### Density and band gap across crystals that contain nitrogen

These are calculated values, not measured ones: density and band gap for 12 crystals that contain nitrogen, computed with PBEsol using the unnamed code.

```
crystal    structure  density (g/cm³)  band gap (eV)
VN       zinc blende              5.1           0.00
TiN        rock salt              5.5           0.00
Lu2N           Fd-3m             11.2           0.00
Zr3N          P6_322              6.7           0.00
YTaN3            R3c              8.2           0.00
Cu3N       ReO3 type              6.4           0.02
RbVN2          I-42d              4.1           0.67
Y2AlN3        Cmc2_1              4.7           1.59
Al3InN4           Pm              4.5           2.08
Be3N2            R3m              2.7           2.66
BN              Fmm2              2.1           3.82
H4NF          P6_3mc              1.0           6.19
```

H4NF sits at the low end with a density of 1.0 g/cm³, and Lu2N at the high end with 11.2 g/cm³. The density and the band gap tend to move in opposite directions in this table. Cu3N and VN go against this: the density of Cu3N is higher (6.4 g/cm³ against 5.1 g/cm³), yet its band gap is larger (0.02 eV against 0.00 eV).